The unnamed code was used to compute the basal-plane product of resistivity and mean free path, mean nearest-neighbour distance and formation energy of 6 crystals of three elements with r2SCAN. The table collects the results.

| crystal | basal-plane product of resistivity and mean free path (×10⁻¹⁶ Ω m²) | mean nearest-neighbour distance (Å) | formation energy (eV/atom) |
|---|---|---|---|
| LaAlGe (P-6m2) | 44.5 | 2.760 | -0.79 |
| LuRu2Si2 (I4/mmm) | 15.6 | 2.510 | -0.93 |
| TiAl4Cu (I4/mmm) | 13.0 | 2.634 | -0.02 |
| ZrTiGe (I4/mmm) | 11.9 | 2.637 | -0.52 |
| YNi2Si2 (I4/mmm) | 11.8 | 2.440 | -0.88 |
| Zr2TiN3 (P-3m1) | 8.5 | 2.223 | -1.90 |

LaAlGe has the largest basal-plane product of resistivity and mean free path in the table, at 44.5 ×10⁻¹⁶ Ω m². Zr2TiN3 has the smallest, at 8.5 ×10⁻¹⁶ Ω m². Crystals with a larger basal-plane product of resistivity and mean free path mostly have a larger mean nearest-neighbour distance as well. The rule is not strict, though. The tendency does not hold for LuRu2Si2 and ZrTiGe. With 15.6 ×10⁻¹⁶ Ω m² against 11.9 ×10⁻¹⁶ Ω m², LuRu2Si2 has the larger basal-plane product of resistivity and mean free path, but with 2.510 Å against 2.637 Å, its mean nearest-neighbour distance is smaller.